Table: band gap and effective hole mass for crystals of three elements

What follows are 6 crystals of three elements with their band gap and effective hole mass. Every value comes from our own MS2 calculations in GPAW. The crystal structures were relaxed beforehand with PBEsol, not with the method used for these values.

<table>
<tr><th>crystal</th><th>structure</th><th>band gap (eV)</th><th>hole mass (mₑ)</th></tr>
<tr><td>Sc2TeSe2</td><td>I-4m2</td><td>0.349</td><td>0.991</td></tr>
<tr><td>TiNiSi</td><td>half-Heusler</td><td>0.801</td><td>1.079</td></tr>
<tr><td>HfNiSi</td><td>half-Heusler</td><td>0.804</td><td>0.731</td></tr>
<tr><td>Cs2TeSe4</td><td>C2/m</td><td>1.212</td><td>0.776</td></tr>
<tr><td>GaAlP2</td><td>P3m1</td><td>1.921</td><td>0.349</td></tr>
<tr><td>MgZnTe2</td><td>P-4m2</td><td>1.975</td><td>0.327</td></tr>
</table>

The largest band gap belongs to MgZnTe2, with 1.975 eV, and the smallest band gap to Sc2TeSe2, with 0.349 eV. If you sort by band gap, you will see the effective hole mass fall as the band gap rises for most of the crystals, though not for every one.

An exception to watch for is TiNiSi. Its band gap of 0.801 eV is above the 0.349 eV of Sc2TeSe2, and still its effective hole mass (1.079 mₑ) is larger than that of Sc2TeSe2 (0.991 mₑ). The band gap barely differs between TiNiSi (0.801 eV) and HfNiSi (0.804 eV). The effective hole mass does: 1.079 mₑ against 0.731 mₑ.